# Results for crystals that contain sulfur: maximum zone-centre phonon frequency without LO shift and volume per atom

For 6 crystals that contain sulfur I calculated the maximum zone-centre phonon frequency without LO shift and volume per atom with revPBE+D3, using SIESTA 5.4.2, and the following table sets out the results.

```
crystal	structure	max. phonon at Γ, no LO shift (cm⁻¹)	volume per atom (Å³)
ZnS	wurtzite	349.17	19.66
Zn2SeS	P-4m2	313.76	20.84
Zn3TeSeS	P3m1	340.28	23.18
CdS	zinc blende	249.65	24.61
HgS	wurtzite	291.41	25.60
Hg3SeS2	Imm2	286.14	27.09
```

I find the largest volume per atom for Hg3SeS2, at 27.09 Å³, and the smallest for ZnS, at 19.66 Å³. On the whole, crystals with a larger volume per atom have a lower maximum zone-centre phonon frequency without LO shift, though the rule is not strict. Not every pair fits. For Zn3TeSeS and Zn2SeS the volume per atom is 23.18 Å³ and 20.84 Å³, the maximum zone-centre phonon frequency without LO shift 340.28 cm⁻¹ and 313.76 cm⁻¹, so Zn3TeSeS has the higher maximum zone-centre phonon frequency without LO shift in spite of its larger volume per atom.